# A survey of band gaps in crystals of space group P4/nmm

Using PySCF with LDA, the band gaps were calculated for 7 crystals of space group P4/nmm, and the results are gathered in the table. Before these calculations, all structures were relaxed with rev-vdW-DF2. The mean atomic mass in the table requires no calculation, since it follows from the formula.

```
crystal	band gap (eV)	mean atomic mass (u)
NiSe	0.000	68.8
Ta2Te	0.000	163.2
Pb2SeS	0.225	131.4
PbO	1.157	111.6
CaSnCl4	2.699	50.1
CaGeCl4	2.834	42.4
CaPbCl4	2.909	64.8
```

Looking down the table, the crystals with a higher mean atomic mass mostly show a smaller band gap. Pb2SeS does not fit this tendency: its mean atomic mass is higher than that of NiSe (131.4 u against 68.8 u), yet its band gap is larger (0.225 eV against 0.000 eV).

The series CaGeCl4 2.834 eV, CaSnCl4 2.699 eV, CaPbCl4 2.909 eV shows no steady trend in the band gap as one element moves down its group. On average, the band gap comes to 2.814 eV for the 3 crystals that contain calcium and to 0.346 eV for the others.